### Computed net spin moment per atom and density for crystals of three elements

Calculated with PBE in VASP 6.6.1, the net spin moment per atom and density of 9 crystals of three elements are summarized in the following table. Only the mean atomic mass is derived from the formula, not from the calculations.

| crystal | structure | net moment per atom (μB) | mean atomic mass (u) | density (g/cm³) |
|---|---|---|---|---|
| CoCuRu2 | P-6m2 | 0.31 | 81.15 | 10.54 |
| Fe2SO | R-3m | 0.00 | 39.94 | 5.65 |
| Na2FeO4 | Cmcm | 0.29 | 23.69 | 2.76 |
| TiWSn6 | C2/m | 0.06 | 118.00 | 8.65 |
| EuZn2Ge2 | I4/mmm | 1.40 | 85.60 | 7.09 |
| VAl3O6 | R3 | 0.20 | 22.79 | 4.12 |
| MnNi2Ge | Heusler | 0.98 | 61.24 | 8.30 |
| TaCo2Cu | P4/mmm | 0.06 | 90.59 | 11.84 |
| CoAgAu2 | Pmm2 | 0.44 | 140.19 | 14.15 |

Among the crystals listed, the highest density is found for CoAgAu2, at 14.15 g/cm³, while Na2FeO4 has the lowest, at 2.76 g/cm³. Across the table, mean atomic mass and density broadly rise together.

Exceptions do occur. Na2FeO4 has a higher mean atomic mass than VAl3O6 (23.69 u against 22.79 u), yet its density is lower (2.76 g/cm³ against 4.12 g/cm³). In the comparison between Na2FeO4 and VAl3O6, the heavier atoms of Na2FeO4 are more than offset by the room they take up: 14.2 Å³ per atom against 9.2 Å³. Density being mean atomic mass divided by volume per atom, Na2FeO4 is the less dense crystal. Averaged over the 3 crystals that contain cobalt, the density is 12.18 g/cm³. The remaining ones average 6.10 g/cm³.